Computed volume per atom and density for crystals of two elements

Calculations with PBE in the unnamed code were carried out for 9 crystals of two elements. The resulting volume per atom and density are summarized in the table. The mean atomic mass listed in the table is obtained from the formula alone, not from the calculations.

| crystal | structure | volume per atom (Å³) | density (g/cm³) | mean atomic mass (u) |
|---|---|---|---|---|
| Al3Ru4 | R-3m | 13.73 | 8.38 | 69 |
| Os4C | Im-3m | 14.11 | 18.19 | 155 |
| AuRe2 | I4/mmm | 16.00 | 19.70 | 190 |
| AgW | Pmma | 16.65 | 14.55 | 146 |
| MnAg2 | fluorite | 20.29 | 7.39 | 90 |
| KSi3 | I-4m2 | 22.28 | 2.30 | 31 |
| Si3F2 | P-3m1 | 23.98 | 1.69 | 24 |
| PtSe2 | P-1 | 26.41 | 7.40 | 118 |
| RbRe | Pmma | 33.30 | 6.77 | 136 |

Values of the volume per atom range from 13.73 Å³ for Al3Ru4 to 33.30 Å³ for RbRe. An inverse relation between volume per atom and density is seen: the crystals with a larger volume per atom mostly show a lower density. An exception to this tendency is provided by AuRe2 and Al3Ru4: AuRe2 has the larger volume per atom of the two (16.00 Å³ against 13.73 Å³), yet its density (19.70 g/cm³) is higher than that of Al3Ru4 (8.38 g/cm³). Although AuRe2 has the larger volume per atom, it is denser than Al3Ru4. This is explained by the heavier atoms of AuRe2, whose mean atomic mass is 190 u against 69 u for Al3Ru4.